The table below lists the lattice parameter a, c-axis Drude plasma energy and c-axis product of resistivity and mean free path of 11 crystals of space group P-3m1 that contain nitrogen, calculated with PBEsol in VASP 6.6.1. I added the mean atomic mass for comparison. It comes from the formula, not from the calculations.

```
crystal   a (Å)  c-axis Drude plasma energy (eV)  mean atomic mass (u)  c-axis product of resistivity and mean free path (×10⁻¹⁶ Ω m²)
Hf2TaC2N  3.198                              4.8                    96                                                          16.653
Hf3CN2    3.208                              7.7                    96                                                           8.464
ZrHf2C2N  3.248                              4.2                    81                                                          25.092
TiTa2CN2  3.080                              8.3                    75                                                           6.113
Zr2HfN3   3.201                              8.0                    67                                                           7.958
Zr2TaC2N  3.223                              5.1                    67                                                          13.815
Zr2HfCN2  3.239                              6.2                    67                                                          11.010
Ti2TaC2N  3.060                              6.1                    52                                                           8.894
Zr3CN2    3.254                              7.2                    52                                                           8.639
Zr3C2N    3.279                              4.3                    52                                                          22.747
Zr2TiN3   3.149                              7.6                    45                                                           7.228
```

There is a general tendency for the c-axis product of resistivity and mean free path to fall as the c-axis Drude plasma energy rises, though not in every case. This does not hold for Hf3CN2 and Zr2TiN3. Although Hf3CN2 has a higher c-axis Drude plasma energy, 7.7 eV against 7.6 eV, its c-axis product of resistivity and mean free path of 8.464 ×10⁻¹⁶ Ω m² is larger than the 7.228 ×10⁻¹⁶ Ω m² of Zr2TiN3. ZrHf2C2N has the largest c-axis product of resistivity and mean free path in the table, 25.092 ×10⁻¹⁶ Ω m², and TiTa2CN2 the smallest, 6.113 ×10⁻¹⁶ Ω m².